For this part of the report, 10 point defects in crystals that contain nickel were calculated with PET-OMat-S in UPET, and their distance to the site's neighbours and change in volume per atom are given in the table.

| crystal | crystal structure | defect | mean distance to neighbours (Å) | change in volume (%) |
|---|---|---|---|---|
| FeNi | P4/mmm | 6.25% Pt, +0.75% biaxial strain in the (001) plane | 2.568 | 1.13 |
| LaNi5 | P6/mmm | 10% Zn | 2.471 | 2.08 |
| NiS2 | Pa-3 | 12.5% Se | 2.381 | 2.42 |
| Ni | fcc | 12.5% W | 2.524 | 5.64 |
| Al3Ni2Cu | P4mm | Mn-doped, cell of 24 atoms | 2.721 | 0.33 |
| Co4NiSi10 | C2/m | 12.5% Pt | 2.474 | 2.80 |
| TiNiSi | half-Heusler | 25% Co | 2.395 | -0.01 |
| Ni3Sn2S2 | R-3m | Se-doped, cell of 28 atoms | 2.319 | 0.75 |
| Co3Ni4Cu | P3m1 | 25% Pd | 2.611 | 6.42 |
| FeNiPt2 | P4/mmm | 25% Mn | 2.702 | 0.51 |

Co3Ni4Cu with 25% Pd had the largest change in volume per atom of all the crystals, 6.42 %, whereas the change in volume per atom of TiNiSi with 25% Co was the smallest, -0.01 %. Sorting the crystals by change in volume per atom did not bring them into any recognisable order of distance to the site's neighbours.